## Calculated minimum direct gaps for crystals that contain aluminium

Here we compare minimum direct gaps for 11 crystals that contain aluminium. The values come from calculations with HSE06@PBE, run in GPAW 26.7.0. Structure relaxation was done separately, with PBEsol. The mean atomic mass is not a calculated result. It follows from the formula.

```
crystal        structure  mean atomic mass (u)  minimum direct gap (eV)
Al3PN2            Cmc2_1                    23                    3.501
Al4BSb5             Imm2                    73                    1.049
Al3GaS6               Cm                    34                    2.844
Al3In3SbAs3P2       P31m                    69                    1.483
MgAl2O4              R3m                    20                    6.433
AlIn4As2P3            Cm                    73                    1.315
InAlN2             P-4m2                    42                    2.253
Al3BSb4            P-4m2                    72                    0.801
YAlSe3               R32                    71                    2.110
GaAl3N4             C2/m                    26                    4.011
Al2InF9           P4/mmm                    28                    7.500
```

Look at minimum direct gap and mean atomic mass side by side. A larger minimum direct gap usually comes with a lower mean atomic mass. Not every crystal fits. Al2InF9 has a larger minimum direct gap than Al3PN2 (7.500 eV against 3.501 eV), but a higher mean atomic mass (28 u against 23 u).

The 3 crystals that contain antimony have a mean minimum direct gap of 1.111 eV. The others average 3.746 eV. The largest minimum direct gap belongs to Al2InF9 (7.500 eV). The smallest minimum direct gap belongs to Al3BSb4 (0.801 eV).